## Crystals of the CsCl type: Fermi velocity, maximum atomic spin moment and density of states near the Fermi level

We ran LDA calculations in FLEUR for 10 crystals of the CsCl type. The table shows the resulting Fermi velocity, maximum atomic spin moment and density of states near the Fermi level. Before the calculations, the structures were relaxed with PBEsol.

```
crystal  mean Fermi velocity (×10⁵ m/s)  max. spin moment of an atom (μB)  DOS within 0.2 eV of the Fermi level (states/eV per atom)
TmCd                              0.713                              1.23                                                        5.5
CoPt                              2.203                              1.76                                                        1.9
LiMn                              2.274                              3.34                                                        1.0
VFe                               2.585                              0.74                                                        1.5
MnCo                              2.656                              2.52                                                        1.1
MnAl                              2.673                              1.72                                                        1.1
ZnFe                              2.741                              1.81                                                        1.0
NiPd                              2.943                              0.00                                                        1.7
GdCu                              4.330                              6.95                                                        0.9
MnAu                              5.294                              3.73                                                        0.7
```

Where the density of states near the Fermi level is higher, the maximum atomic spin moment is usually smaller. The trend fails for TmCd and NiPd. TmCd has the higher density of states near the Fermi level of the two, 5.5 states/eV per atom against 1.7 states/eV per atom. Still, its maximum atomic spin moment is larger, at 1.23 μB against 0.00 μB. A further case is CoPt against VFe. With 1.9 states/eV per atom, CoPt's density of states near the Fermi level is higher than the 1.5 states/eV per atom of VFe. Even so, CoPt's maximum atomic spin moment of 1.76 μB is larger than the 0.74 μB of VFe. In maximum atomic spin moment, NiPd sits at the bottom with 0.00 μB. GdCu sits at the top with 6.95 μB.